### Crystals that contain zirconium: calculated formation energy, mean nearest-neighbour distance and minimum direct gap

We report the formation energy, mean nearest-neighbour distance and minimum direct gap of 9 crystals that contain zirconium, calculated at the r2SCAN+rVV10 level with the unnamed code.

| crystal | formation energy (eV/atom) | mean nearest-neighbour distance (Å) | minimum direct gap (eV) |
|---|---|---|---|
| ZrTi3O8 (Cmmm) | −3.444 | 1.96 | 2.462 |
| Li2ZrWO6 (P4/m) | −2.657 | 2.01 | 2.619 |
| Ca2ZrTiO6 (I4/m) | −3.531 | 2.06 | 3.375 |
| ZrO2 (Pca2_1) | −3.797 | 2.07 | 4.502 |
| ZrO2 (P4_2/nmc) | −3.788 | 2.08 | 4.704 |
| Sr2ZrTiO6 (P4mm) | −3.546 | 2.11 | 2.718 |
| Ba2ZrTiO6 (Fm-3m) | −3.584 | 2.18 | 2.827 |
| ZrO2 (fluorite) | −3.762 | 2.20 | 4.283 |
| ZrPdS4 (P2/m) | −1.014 | 2.45 | 0.693 |

ZrPdS4 shows the highest formation energy in the table, at −1.014 eV/atom, while ZrO2 (Pca2_1) shows the lowest, at −3.797 eV/atom. The minimum direct gap and the formation energy broadly move in opposite directions: where the minimum direct gap is larger, the formation energy is mostly lower. Li2ZrWO6 and ZrTi3O8 go against this trend: Li2ZrWO6 has the larger minimum direct gap of the two (2.619 eV against 2.462 eV), yet its formation energy is higher (−2.657 eV/atom against −3.444 eV/atom).